# Point defects in crystals that contain sulfur, distance to the site's neighbours and change in volume per atom

Here are calculated distance to the site's neighbours and change in volume per atom for 14 point defects in crystals that contain sulfur. The calculations were done with PBEsol in GPAW 26.7.0.

```json
[
  {"crystal": "Rb2S", "crystal structure": "antifluorite", "defect": "6.25% I", "mean distance to neighbours (Å)": 3.6459, "change in volume (%)": 2.99},
  {"crystal": "Cd5Te4S", "crystal structure": "R3m", "defect": "I-doped, cell of 30 atoms", "mean distance to neighbours (Å)": 3.0168, "change in volume (%)": 1.79},
  {"crystal": "BaS", "crystal structure": "I4/mmm", "defect": "12.5% Sb, +1% biaxial strain in the (001) plane", "mean distance to neighbours (Å)": 3.3196, "change in volume (%)": 1.73},
  {"crystal": "Rb2GeS3", "crystal structure": "C2/m", "defect": "5.56% Br", "mean distance to neighbours (Å)": 2.8184, "change in volume (%)": 1.48},
  {"crystal": "Ga2TeS2", "crystal structure": "I4_1md", "defect": "Cd-doped, cell of 30 atoms", "mean distance to neighbours (Å)": 2.5926, "change in volume (%)": 1.44},
  {"crystal": "AlAgS2", "crystal structure": "P3m1", "defect": "12.5% P", "mean distance to neighbours (Å)": 2.4753, "change in volume (%)": 0.38},
  {"crystal": "Mg3ZnS4", "crystal structure": "Pm-3m", "defect": "Al-doped, cell of 32 atoms", "mean distance to neighbours (Å)": 2.4766, "change in volume (%)": 0.36},
  {"crystal": "CdZnS2", "crystal structure": "P3m1", "defect": "25% Sb", "mean distance to neighbours (Å)": 2.6698, "change in volume (%)": 0.08},
  {"crystal": "SnSbPS6", "crystal structure": "R3", "defect": "Cd-doped, cell of 36 atoms", "mean distance to neighbours (Å)": 2.6865, "change in volume (%)": -0.65},
  {"crystal": "SiS2", "crystal structure": "I-42d", "defect": "Mn-doped, cell of 24 atoms", "mean distance to neighbours (Å)": 2.1764, "change in volume (%)": -0.73},
  {"crystal": "ZnCd2SeS2", "crystal structure": "Imm2", "defect": "P-doped, cell of 30 atoms", "mean distance to neighbours (Å)": 2.3973, "change in volume (%)": -0.94},
  {"crystal": "MnZnS2", "crystal structure": "P3m1", "defect": "Fe-doped, cell of 36 atoms", "mean distance to neighbours (Å)": 2.3117, "change in volume (%)": -0.97},
  {"crystal": "Cd4SeS3", "crystal structure": "P-43m", "defect": "Li-doped, cell of 32 atoms", "mean distance to neighbours (Å)": 2.4440, "change in volume (%)": -1.43},
  {"crystal": "Cu3SbS4", "crystal structure": "I-42m", "defect": "Ge-doped, cell of 32 atoms", "mean distance to neighbours (Å)": 2.2801, "change in volume (%)": -1.93}
]
```

Sorting by change in volume per atom puts the crystals roughly, but not exactly, in order of rising distance to the site's neighbours. AlAgS2 with 12.5% P does not fit the trend. Compared with Cd-doped SnSbPS6, its change in volume per atom is larger (0.38 % against -0.65 %), while its distance to the site's neighbours is smaller (2.4753 Å against 2.6865 Å). The largest change in volume per atom in the table belongs to Rb2S with 6.25% I (2.99 %), the smallest to Ge-doped Cu3SbS4 (-1.93 %).